**Fermi velocity and density of states near the Fermi level of crystals of three elements**

For 8 crystals of three elements we calculated the Fermi velocity and density of states near the Fermi level with PBE+SOC, using VASP 6.6.1, and the results are collected in the table below. The geometries used here come from earlier relaxations with PBEsol. The mean atomic mass is not a result of the calculations but follows directly from the formula.

```
crystal     structure  mean Fermi velocity (×10⁵ m/s)  DOS within 0.2 eV of the Fermi level (states/eV per atom)  mean atomic mass (u)
GeSn2C            R3m                             4.1                                                       0.19                    81
BSbN2            P3m1                             4.4                                                       0.23                    40
WSiGe            I4mm                             4.8                                                       0.16                    95
GePb2C            R3m                             5.0                                                       0.25                   125
SrPtSb          P-6m2                             6.0                                                       0.49                   135
Si2GeC            R3m                             8.0                                                       0.23                    35
InAuPd   half-Heusler                             9.4                                                       0.44                   139
InCuAu   half-Heusler                            10.7                                                       0.39                   125
```

SrPtSb stands out with the highest density of states near the Fermi level, 0.49 states/eV per atom, whereas the lowest value, 0.16 states/eV per atom, is found for WSiGe. There is a general tendency for the mean atomic mass to be higher where the density of states near the Fermi level is higher. A counterexample is Si2GeC, whose density of states near the Fermi level (0.23 states/eV per atom) is higher than that of WSiGe (0.16 states/eV per atom) but whose mean atomic mass (35 u) is lower than the value for WSiGe (95 u). The 4 crystals that contain germanium have a mean density of states near the Fermi level of 0.21 states/eV per atom, compared with 0.39 states/eV per atom for the others.